The density of states near the Fermi level, maximum atomic spin moment and work function of films that contain titanium

In the table that follows, 7 films that contain titanium are listed together with their density of states near the Fermi level, maximum atomic spin moment and work function, as calculated with PBEsol in the unnamed plane-wave code.

| crystal | crystal structure | film | DOS within 0.2 eV of the Fermi level (states/eV per atom) | max. spin moment of an atom (μB) | work function (eV) |
|---|---|---|---|---|---|
| Ti3O5(001) | Cmcm | 14.9 Å | 0.498 | 0.000 | 3.19 |
| Ti2Al3Co3(11-20) | R3m | 5.5 Å | 0.973 | 1.839 | 3.95 |
| TiAu(110) | Pmma | 3.6 Å | 1.096 | 1.113 | 4.01 |
| TiAl9Co8Ru2(101) | – | 11 Å, Ti at the surface | 0.656 | 1.321 | 4.02 |
| Ti3Sn(110) | Fm-3m | 6.9 Å | 1.447 | 0.942 | 4.18 |
| Ti3Cr2N5(100) | C2/m | 12.6 Å | 0.484 | 1.921 | 4.57 |
| Ti2Cr2BiSb3(10-10) | – | 14 Å, Bi at the surface | 0.562 | 2.861 | 4.62 |

In general, a larger work function is accompanied by a larger maximum atomic spin moment, although the relation is not strict. The tendency does not hold for Ti3Sn(110) and Ti2Al3Co3(11-20). Here Ti3Sn(110) has the larger work function (4.18 eV, against 3.95 eV for Ti2Al3Co3(11-20)), but its maximum atomic spin moment, 0.942 μB, is smaller than the 1.839 μB found for Ti2Al3Co3(11-20). Of all entries, the work function of Ti2Cr2BiSb3(10-10) is the largest, with 4.62 eV. The work function of Ti3O5(001) is the smallest, with 3.19 eV.